Computed refractive index at 193 nm and refractive index for crystals of space group P4/mmm that contain oxygen

The table lists the refractive index at 193 nm and refractive index of 9 crystals of space group P4/mmm that contain oxygen. All values come from calculations with PBEsol in VASP 6.6.1.

```
crystal,refractive index at 193 nm,long-wavelength refractive index
Ba2ZrHfO6,2.76,2.2
Ba2HfTiO6,2.67,2.4
TaAlPb2O6,1.91,2.6
Ca2ZrTiO6,2.03,2.3
ZrTiPb2O6,2.27,2.8
Sr2ZrSnO6,2.22,2.1
SrCaSn2O6,2.43,2.1
Ba2ZrTiO6,2.20,2.4
SrCaZr2O6,1.94,2.2
```

The refractive index at 193 nm ranges from 1.91 for TaAlPb2O6 to 2.76 for Ba2ZrHfO6. No clear pattern connects the refractive indices in this table with the refractive indices at 193 nm. Averaged over the 3 crystals that contain barium, the refractive index at 193 nm is 2.54. The remaining crystals average 2.13.

The calculations leave open whether all of these crystals can be made, and some of them exist only on paper.